For 17 crystals of three elements, net spin moments per atom were computed with HSE06, using the unnamed plane-wave code, and are collected below. For the structures, a prior PBE relaxation was used. Mean atomic mass comes from the chemical formula, not from the calculations.

| crystal | net moment per atom (μB) | mean atomic mass (u) |
|---|---|---|
| MgMnSe2 (P-4m2) | 0.000 | 59.30 |
| CsCoCl3 (P6_3/mmc) | 0.600 | 59.64 |
| BaMnSb2 (I4/mmm) | 0.000 | 108.95 |
| NbFeO4 (I-4m2) | 0.000 | 35.46 |
| SrRuO3 (cubic perovskite) | 0.400 | 47.34 |
| Zn5CuO6 (Cm) | 0.083 | 40.54 |
| Cu2P2O7 (C2/m) | 0.182 | 27.37 |
| NbMoO5 (Amm2) | 0.097 | 38.41 |
| ZnCuF4 (I4/mcm) | 0.167 | 34.15 |
| Nb4VN5 (I4/mmm) | 0.195 | 49.26 |
| MgMnSe2 (R3m) | 1.250 | 59.30 |
| HfCoO3 (R-3) | 0.600 | 57.08 |
| NbVO4 (Pmma) | 0.301 | 34.64 |
| GeFe2O4 (spinel) | 1.143 | 35.47 |
| TiTaO4 (I-4m2) | 0.153 | 48.80 |
| Mn2PI (Cm) | 0.000 | 66.94 |
| NbVSe4 (Pmma) | 0.333 | 76.62 |

Across these crystals, net spin moment per atom and mean atomic mass do not follow each other in any evident way.